## Gap between filled and empty levels and defect formation energy of point defects in crystals that contain sulfur

The following table holds calculated gap between filled and empty levels and defect formation energy for 10 point defects in crystals that contain sulfur. We run all calculations with PBE+D3(BJ) in VASP.

| crystal | crystal structure | defect | gap between filled and empty levels (eV) | defect formation energy (eV) |
|---|---|---|---|---|
| W2SeS3 | Pmn2_1 | W vacancy (next to 3 S and 3 Se), cell of 23 atoms | 0.045 | 5.236 |
| CuBiSCl2 | Cmcm | Bi interstitial, cell of 31 atoms | 0.000 | 3.213 |
| Ga4Se3S | P3m1 | Se vacancy (site 3 of 3), cell of 31 atoms | 0.349 | 2.775 |
| Sn4Se3S5 | Pm | Se-on-Sn antisite (site 3 of 4), cell of 24 atoms | 0.660 | 1.831 |
| ZrHfS4 | P2/m | S interstitial, cell of 25 atoms | 0.949 | 1.256 |
| GeSeS | P3m1 | Se-on-S antisite (site 1 of 2), cell of 24 atoms | 0.000 | 0.237 |
| WMoS4 | Pm | W-on-Mo antisite, cell of 36 atoms | 0.933 | 0.192 |
| TiSnS4 | P-3m1 | H interstitial, −1.2% biaxial strain in the (0001) plane, cell of 25 atoms | 0.000 | 0.085 |
| ZrS2 | CdI2 type | Cu interstitial, −4.5% biaxial strain in the (0001) plane, cell of 28 atoms | 0.000 | -0.342 |
| W3MoSe7S | P3m1 | S-on-Se antisite (site 7 of 7), cell of 36 atoms | 0.770 | -0.499 |

Across the table, gap between filled and empty levels and defect formation energy vary without a clear pattern between them. All defects here carry no charge. We take their energies for atoms exchanged with the pure elements.